Crystals that contain aluminium: calculated density and volume per atom

In the table, calculated values of the density and volume per atom are given for 11 crystals that contain aluminium. The calculations were performed with UPET 0.3.1 at the PET-OMAD-S+D3(BJ) level. The mean atomic mass is not a result of the calculations but follows directly from the chemical formula.

```
crystal           mean atomic mass (u)  density (g/cm³)  volume per atom (Å³)
AlB5N6 (Amm2)                     13.8            2.341                 9.755
Al5BN6 (P31m)                     19.1            3.366                 9.446
Al4N3F3 (C2)                      20.7            3.596                 9.556
GaAl3N4 (P3m1)                    25.8            4.083                10.508
Mg3Zn3Al4N8 (C2)                  27.2            4.168                10.825
AlGaO3 (R-3)                      28.9            5.339                 9.001
YScAl2N4 (P3m1)                   30.5            3.935                12.864
AlCl3 (C2/m)                      33.3            2.622                21.108
Al2SeS (P-3m1)                    41.2            3.131                21.873
AlInAsP (Pm)                      61.9            4.393                23.406
HgAl2Se4 (I-4)                    81.5            5.621                24.072
```

The volume per atom and the mean atomic mass are found to rise together in most cases. Not every pair fits. For AlB5N6 the volume per atom is 9.755 Å³ and the mean atomic mass is 13.8 u. For AlGaO3 they are 9.001 Å³ and 28.9 u. The mean atomic mass of AlB5N6 is lower, although its volume per atom is larger.

The extremes of the volume per atom are given by HgAl2Se4 with 24.072 Å³ at the upper end and by AlGaO3 with 9.001 Å³ at the lower end. The mean volume per atom is 10.492 Å³ for the 6 crystals that contain nitrogen and 19.892 Å³ for those that do not.